Calculations with GFN1-xTB in tblite gave the band gap and mean nearest-neighbour distance of the 8 crystals of space group R3 shown below.

```
crystal	band gap (eV)	mean nearest-neighbour distance (Å)
AlB5N6	5.247	1.603
Si5SnC6	2.819	1.931
TiSi5C6	1.071	1.932
ZrSi5C6	1.346	1.951
Si7Sn	0.000	2.433
SiGe7	0.000	2.434
Si6Ge7Sn	0.406	2.466
Ge7Sn	0.000	2.488
```

Where the band gap is larger, the mean nearest-neighbour distance is mostly smaller. The trend does not hold for Si6Ge7Sn against Si7Sn. Although Si6Ge7Sn has a larger band gap, 0.406 eV compared with 0.000 eV, its mean nearest-neighbour distance of 2.466 Å is larger than the 2.433 Å of Si7Sn. For the 3 entries that contain germanium, the mean band gap comes to 0.135 eV. For the rest it is 2.097 eV.